This section reports calculated values of the outward shift of the neighbours and maximum shift of a host atom for 16 point defects in crystals that contain germanium. All calculations were carried out in LAMMPS at the Tersoff level.

```
crystal	crystal structure	defect	mean outward shift of neighbours (Å)	max. shift of a host atom (Å)
SiGe15	P3m1	Si-on-Ge antisite (site 4 of 15), cell of 48 atoms	-0.03	0.04
Si7Ge5	Cm	Ge vacancy (site 5 of 5), cell of 35 atoms	-0.65	2.55
Si2Ge	Cm	Si vacancy (site 2 of 8), cell of 23 atoms	0.16	0.78
Si7Ge	Pm	Ge vacancy, cell of 31 atoms	0.19	0.22
SiGe11	P3m1	Si-on-Ge antisite (site 7 of 11), cell of 36 atoms	-0.03	0.04
Si7Ge3	Imm2	Ge vacancy (site 1 of 2), cell of 29 atoms	-0.16	0.59
Si3Ge2	Imm2	Ge vacancy (site 4 of 4), cell of 29 atoms	0.12	0.15
Si5Ge3	P3m1	Si vacancy (site 4 of 5), cell of 31 atoms	0.61	0.77
SiGe	Imm2	Si vacancy (site 4 of 5), cell of 29 atoms	0.18	0.21
Si13Ge	R3m	Si vacancy (site 3 of 13), cell of 41 atoms	-0.07	0.58
SiGe7	R3m	Ge vacancy (site 3 of 7), cell of 31 atoms	0.08	0.11
Si3Ge	Cm	Si vacancy (site 5 of 6), cell of 31 atoms	0.18	0.81
SiGe3	R-3m	Ge vacancy (site 3 of 3), cell of 31 atoms	0.08	0.11
Ge	Ia-3	Ge vacancy, cell of 31 atoms	-0.39	1.16
SiGe2	P3m1	Si vacancy (site 2 of 4), cell of 35 atoms	0.15	0.16
Si5Ge2	Cm	Ge vacancy (site 3 of 4), cell of 41 atoms	-0.56	1.87
```

The maximum shift of a host atom and the outward shift of the neighbours do not appear to be related in any systematic way for these crystals.